**Maximum atomic spin moment, gap between filled and empty levels, distance to the site's neighbours and change in volume per atom of point defects in crystals that contain germanium**

The table lists maximum atomic spin moment, gap between filled and empty levels, distance to the site's neighbours and change in volume per atom for 6 point defects in crystals that contain germanium. All values were calculated with r2SCAN in the unnamed plane-wave code.

| crystal | crystal structure | defect | max. spin moment of an atom (μB) | gap between filled and empty levels (eV) | mean distance to neighbours (Å) | change in volume (%) |
|---|---|---|---|---|---|---|
| MgGeAs2 | I-42d | Co-doped, cell of 40 atoms | 2.1 | 0.0 | 2.3176 | -0.8 |
| GeO2 | Pbcn | Li-doped, cell of 24 atoms | 0.6 | 0.0 | 1.9973 | 2.0 |
| ZnGeN2 | Pna2_1 | Si-doped, cell of 32 atoms | 0.2 | 0.7 | 2.2550 | 4.6 |
| Si3GeO8 | Immm | Bi-doped, cell of 48 atoms | 0.2 | 0.2 | 2.0915 | 4.1 |
| GeSe2 | I-42d | I-doped, cell of 48 atoms | 0.1 | 0.4 | 2.7016 | 2.2 |
| MgGeO3 | R-3 | Na-doped, cell of 40 atoms | 0.1 | 0.0 | 2.2259 | 1.6 |

Of the crystals listed, 3 contain oxygen. Their mean gap between filled and empty levels is 0.1 eV, against 0.4 eV for the others. Where the gap between filled and empty levels is larger, the change in volume per atom is mostly larger too. I-doped GeSe2 and Bi-doped Si3GeO8 go against this tendency. I-doped GeSe2 has the larger gap between filled and empty levels of the two (0.4 eV against 0.2 eV). Yet its change in volume per atom is smaller: 2.2 % against 4.1 %.